### Computed values of volume per atom and shear modulus for crystals that contain indium

Calculations with PBE, run in ABINIT 10.8.3, provide the volume per atom and shear modulus of the 9 crystals that contain indium listed below. Unlike the other columns, the mean atomic mass is determined by the formula alone and was not calculated.

| crystal | volume per atom (Å³) | mean atomic mass (u) | shear modulus (GPa) |
|---|---|---|---|
| AlInHg (half-Heusler) | 25.187 | 114 | 4.0 |
| AlInAu (half-Heusler) | 21.578 | 113 | 23.2 |
| InAs (zinc blende) | 29.696 | 95 | 25.4 |
| InP (zinc blende) | 26.528 | 73 | 31.0 |
| AlGaInP3 (P3m1) | 22.663 | 51 | 41.3 |
| ScAl2InN4 (P3m1) | 12.935 | 34 | 71.0 |
| InN (rock salt) | 13.041 | 64 | 94.4 |
| YScInN3 (P3m1) | 13.098 | 48 | 94.7 |
| ScInN2 (R-3m) | 12.273 | 47 | 99.9 |

Of all the entries, ScInN2 shows the highest shear modulus (99.9 GPa) and AlInHg the lowest (4.0 GPa). As a rule, those crystals whose mean atomic mass is higher have a shear modulus that is lower. Not every pair follows the trend. YScInN3, whose mean atomic mass is higher than that of ScAl2InN4 (48 u versus 34 u), has a shear modulus of 94.7 GPa, which is higher than the 71.0 GPa found for ScAl2InN4. Not every crystal considered here is necessarily one that can be made, because calculations of this kind do not show this, and some exist only on paper.